**Table of net spin moments per atom for crystals of four elements**

For this report I calculated the net spin moments per atom of 11 crystals of four elements with HSE03, using the unnamed code, and the results are collected in the table. The atomic positions and cell shapes come from a relaxation that I had done before with PBE. The column with the mean atomic mass only depends on the formula, so it is not a calculated result.

| crystal | net moment per atom (μB) | mean atomic mass (u) |
|---|---|---|
| YTiTa2O8 (C2) | 0.08 | 52 |
| HfNbV2O8 (P2) | 0.25 | 42 |
| La2AlRuO6 (I4/m) | 0.10 | 50 |
| KLaV2O6 (P4/mmm) | 0.20 | 38 |
| HfV2MoO8 (P2) | 0.33 | 42 |
| HfV2WO8 (P2) | 0.33 | 49 |
| TiNbV2O8 (C2/m) | 0.25 | 31 |
| Sr2HfRuO6 (C2/m) | 0.20 | 55 |
| AlRuBi2O6 (I4/m) | 0.11 | 64 |
| TiVP4O14 (P1) | 0.05 | 22 |
| HfTiV2O8 (P2) | 0.17 | 38 |

The mean net spin moment per atom is 0.26 μB among the 5 crystals that contain hafnium and 0.13 μB among those that do not. Comparing the net spin moment per atom with the mean atomic mass, I did not see a consistent pattern in these crystals.